Values of minimum direct gaps for 8 crystals of space group Immm are given below. They were computed with GPAW 26.7.0 using PBEsol. All structures had been relaxed beforehand using PBE. The mean atomic mass listed for each crystal follows directly from its formula.

```json
[
  {"crystal": "CsFeS2", "minimum direct gap (eV)": 0.88, "mean atomic mass (u)": 63.2},
  {"crystal": "Sc2AlN3", "minimum direct gap (eV)": 1.57, "mean atomic mass (u)": 26.5},
  {"crystal": "TiSi3O8", "minimum direct gap (eV)": 1.71, "mean atomic mass (u)": 21.7},
  {"crystal": "Hf2SnO6", "minimum direct gap (eV)": 1.87, "mean atomic mass (u)": 63.5},
  {"crystal": "TiSi2SnO8", "minimum direct gap (eV)": 1.88, "mean atomic mass (u)": 29.2},
  {"crystal": "Si2GeSnO8", "minimum direct gap (eV)": 2.13, "mean atomic mass (u)": 31.3},
  {"crystal": "Al2InN3", "minimum direct gap (eV)": 2.33, "mean atomic mass (u)": 35.1},
  {"crystal": "HfSi3O8", "minimum direct gap (eV)": 3.48, "mean atomic mass (u)": 32.6}
]
```

Across the listed crystals, minimum direct gap and mean atomic mass vary without a clear connection. Of all entries, HfSi3O8 has the largest minimum direct gap, at 3.48 eV, and CsFeS2 the smallest, at 0.88 eV. Mean minimum direct gap: 2.30 eV for the 4 crystals that contain silicon, 1.66 eV for the rest. Hf2SnO6 and TiSi2SnO8 have nearly the same minimum direct gap (1.87 eV and 1.88 eV) but clearly different mean atomic mass (63.5 u and 29.2 u).